## Band gap and volume per atom across a set of crystals of space group Pmm2 that contain bromine

The table below lists the band gap and volume per atom of 11 crystals of space group Pmm2 that contain bromine, all calculated with PBE+D3(BJ) in VASP 6.6.1.

| crystal | band gap (eV) | volume per atom (Å³) |
|---|---|---|
| CdHgI2Br2 | 1.421 | 36.61 |
| MgZnI2Br2 | 2.342 | 33.43 |
| LaNbBr2N2 | 0.739 | 22.56 |
| ZrHfBr2N2 | 1.940 | 21.16 |
| Zr2BrN2Cl | 1.826 | 20.48 |
| Hf2BrN2Cl | 2.148 | 20.06 |
| ZrTiBr2N2 | 1.037 | 19.75 |
| HfTiBr2N2 | 1.000 | 19.55 |
| Ti2IBrN2 | 0.000 | 19.24 |
| Ti2BrN2Cl | 0.584 | 17.29 |
| V2BrClO2 | 0.000 | 16.91 |

In these crystals, a larger volume per atom generally goes along with a larger band gap. Comparing CdHgI2Br2 with Hf2BrN2Cl shows a departure from the tendency: CdHgI2Br2 has the larger volume per atom (36.61 Å³ versus 20.06 Å³) but the smaller band gap (1.421 eV versus 2.148 eV). The volume per atom is not monotonic along Ti2BrN2Cl 17.29 Å³, Zr2BrN2Cl 20.48 Å³, Hf2BrN2Cl 20.06 Å³, even though one element is simply replaced by the next heavier member of its group. The volume per atom is nearly identical for Hf2BrN2Cl and ZrTiBr2N2, at 20.06 Å³ and 19.75 Å³, but their band gap differs markedly, being 2.148 eV and 1.037 eV respectively. Among all entries, the largest volume per atom is found for CdHgI2Br2 and the smallest volume per atom for V2BrClO2, with values of 36.61 Å³ and 16.91 Å³ respectively.

Whether all of these crystals can be made is not something calculations of this kind can show, and some exist only on paper.